Crystals that contain arsenic: formation energy, band gap and effective hole mass

This entry collects 8 crystals that contain arsenic. For each one I list the formation energy, band gap and effective hole mass, calculated in SIESTA at the PBEsol+D3 level.

```json
[
  {"crystal": "LiAsI4 (C2/m)", "formation energy (eV/atom)": -1.009, "band gap (eV)": 1.277, "hole mass (mₑ)": 0.853},
  {"crystal": "Al4AsP3 (P-43m)", "formation energy (eV/atom)": -0.530, "band gap (eV)": 1.112, "hole mass (mₑ)": 0.307},
  {"crystal": "Al3AsP2 (Imm2)", "formation energy (eV/atom)": -0.525, "band gap (eV)": 1.327, "hole mass (mₑ)": 0.304},
  {"crystal": "Al6SbAs2P3 (Cm)", "formation energy (eV/atom)": -0.427, "band gap (eV)": 0.623, "hole mass (mₑ)": 0.284},
  {"crystal": "Al3As2P (I-4m2)", "formation energy (eV/atom)": -0.481, "band gap (eV)": 1.363, "hole mass (mₑ)": 0.265},
  {"crystal": "Al4As3P (P-43m)", "formation energy (eV/atom)": -0.473, "band gap (eV)": 1.250, "hole mass (mₑ)": 0.257},
  {"crystal": "ZnCdSi2As4 (I-4)", "formation energy (eV/atom)": -0.108, "band gap (eV)": 1.000, "hole mass (mₑ)": 0.168},
  {"crystal": "AlGa4As4P (Cm)", "formation energy (eV/atom)": -0.362, "band gap (eV)": 1.081, "hole mass (mₑ)": 0.140}
]
```

The formation energy of ZnCdSi2As4, -0.108 eV/atom, is the highest formation energy here, while that of LiAsI4, -1.009 eV/atom, is the lowest formation energy. The formation energy and the effective hole mass tend to move in opposite directions in this table, although a few rows break the pattern. Compare Al6SbAs2P3 and Al3As2P. The formation energy of Al6SbAs2P3 is higher (-0.427 eV/atom against -0.481 eV/atom), and still its effective hole mass is larger (0.284 mₑ against 0.265 mₑ). Whether every crystal here can be made is not something these calculations show. Some are only on paper.